Crystals that contain oxygen and their calculated bulk modulus and effective hole mass

We used the unnamed code with PBE to calculate the bulk modulus and effective hole mass of 14 crystals that contain oxygen, and the table summarizes what came out.

```
crystal        structure  bulk modulus (GPa)  hole mass (mₑ)
SiGe2SnO8             P1                  16           3.770
SrCaO2              R-3m                  93           0.854
Ba2Hf2S3O3          Fmmm                 103           0.732
InHO                Fddd                 105           0.667
Sr4AlSbO8           C2/m                 112           2.684
BaBe3O4            P-62c                 133           1.703
Lu2AlGaO6             R3                 144           2.528
La4Zr3HfO14         R-3m                 158           0.908
SnO2              rutile                 172           1.504
Ga2MoO6         P4_2/mnm                 187           1.782
Zn4SiGeSn2O12         R3                 188           2.638
SiGe2SnO8            P-1                 209           1.412
SiGe3O8             P2/m                 218           1.328
Si3GeO8             P2/m                 251           1.318
```

Within this table, the effective hole mass and the bulk modulus show no clear relation to each other. The mean effective hole mass is 2.331 mₑ among the 4 crystals that contain tin and 1.450 mₑ among those that do not. These calculations do not establish that all the crystals can be made, and some of them exist only on paper.